### Minimum optical phonon frequency, density, Young's modulus and maximum zone-centre phonon frequency without LO shift across crystals of space group C2/m

Below are minimum optical phonon frequency, density, Young's modulus and maximum zone-centre phonon frequency without LO shift of 8 crystals of space group C2/m. The values come from PET-OMAD-S calculations run in UPET.

| crystal | min. optical phonon at Γ (cm⁻¹) | density (g/cm³) | Young's modulus (GPa) | max. phonon at Γ, no LO shift (cm⁻¹) |
|---|---|---|---|---|
| W3Mo5 | 115 | 13.8 | 274.22 | 246.9 |
| TiNbAl6 | 162 | 4.0 | 205.42 | 335.6 |
| TiAl6Mo | 164 | 4.2 | 196.98 | 360.0 |
| Zr2V2ReW | 135 | 10.8 | 125.49 | 326.3 |
| AlGaS3 | -49 | 3.4 | 106.01 | 399.7 |
| Pt2IrTe6 | 49 | 10.2 | 67.92 | 179.6 |
| YAg2PS4 | -229 | 5.2 | 63.42 | 296.5 |
| Mg5Cd | 49 | 3.0 | 48.00 | 255.0 |

Minimum optical phonon frequency is highest for TiAl6Mo, at 164 cm⁻¹, and lowest for YAg2PS4, at -229 cm⁻¹. Crystals with a higher Young's modulus mostly have a higher minimum optical phonon frequency as well. Compare W3Mo5 and TiAl6Mo: Young's modulus is 274.22 GPa and 196.98 GPa, minimum optical phonon frequency is 115 cm⁻¹ and 164 cm⁻¹. So W3Mo5 has the higher Young's modulus but the lower minimum optical phonon frequency. In the phonon frequency table, a negative value marks an imaginary frequency, so the structure is not stable as given.